The following table presents calculated values of the isotopically pure lattice thermal conductivity at 300 K and density for 10 crystals that contain indium. The calculations were performed in the unnamed code with r2SCAN. The mean atomic mass listed in the table is not a result of the calculations but follows directly from the chemical formula.

| crystal | structure | lattice thermal conductivity at 300 K, single isotopes (W/(m K)) | density (g/cm³) | mean atomic mass (u) |
|---|---|---|---|---|
| Al5InP6 | P3m1 | 42.71 | 2.821 | 36.3 |
| Al5InAs6 | P3m1 | 32.55 | 4.073 | 58.3 |
| AlGa2In2P5 | I-4m2 | 36.36 | 4.087 | 55.1 |
| Al5InSb6 | P3m1 | 22.10 | 4.468 | 81.7 |
| In4SbAs2P | R3m | 12.91 | 5.378 | 95.2 |
| In7Sb2As4P | R3m | 11.10 | 5.455 | 98.4 |
| Al2In3N5 | I-4m2 | 58.54 | 5.839 | 46.8 |
| MgIn2O4 | spinel | 25.22 | 5.902 | 45.4 |
| Zn2GaIn3O8 | R-3m | 14.25 | 6.593 | 48.1 |
| Ga2In2Bi3As | Pmm2 | 4.21 | 6.814 | 133.9 |

Crystals with a higher mean atomic mass tend to have a lower isotopically pure lattice thermal conductivity at 300 K, although the relation is not strict. Compared with Zn2GaIn3O8, Al5InAs6 has the higher mean atomic mass (58.3 u against 48.1 u) and nevertheless the higher isotopically pure lattice thermal conductivity at 300 K (32.55 W/(m K) against 14.25 W/(m K)), contrary to the tendency. Replacing one element by the next member of its group, as in Al5InP6 42.71 W/(m K), Al5InAs6 32.55 W/(m K), Al5InSb6 22.10 W/(m K), lowers the isotopically pure lattice thermal conductivity at 300 K at each step. The mean isotopically pure lattice thermal conductivity at 300 K is 38.45 W/(m K) for the 5 crystals that contain aluminium and 13.54 W/(m K) for those that do not. Of the crystals in the table, Al2In3N5 has the highest isotopically pure lattice thermal conductivity at 300 K (58.54 W/(m K)) and Ga2In2Bi3As the lowest (4.21 W/(m K)).